# Density and formation energy for crystals of space group R3m that contain selenium

This table collects 6 crystals of space group R3m that contain selenium together with their density and formation energy. The values come from calculations with PBEsol, run in the unnamed code.

```
crystal     density (g/cm³)  formation energy (eV/atom)
Cd5TeSeS3             5.299                     -0.5479
MnZnSeS               5.574                     -0.4156
MnCdSeS               5.996                     -0.4175
ZnBiAsSe              6.199                     -0.1983
Ag4Sb4Se7S            6.938                     -0.1779
MnHgSeS               7.531                     -0.3821
```

The density runs from 5.299 g/cm³ for Cd5TeSeS3 up to 7.531 g/cm³ for MnHgSeS. As a general tendency, the density is higher where the formation energy is higher. The trend is not followed by MnZnSeS and MnCdSeS. The formation energy of MnZnSeS is higher (-0.4156 eV/atom, against -0.4175 eV/atom for MnCdSeS), while the density of MnZnSeS, at 5.574 g/cm³, is lower than the 5.996 g/cm³ of MnCdSeS. For MnZnSeS 5.574 g/cm³, MnCdSeS 5.996 g/cm³, MnHgSeS 7.531 g/cm³, where one element moves down its group and the rest stays the same, the density grows from each crystal to the next.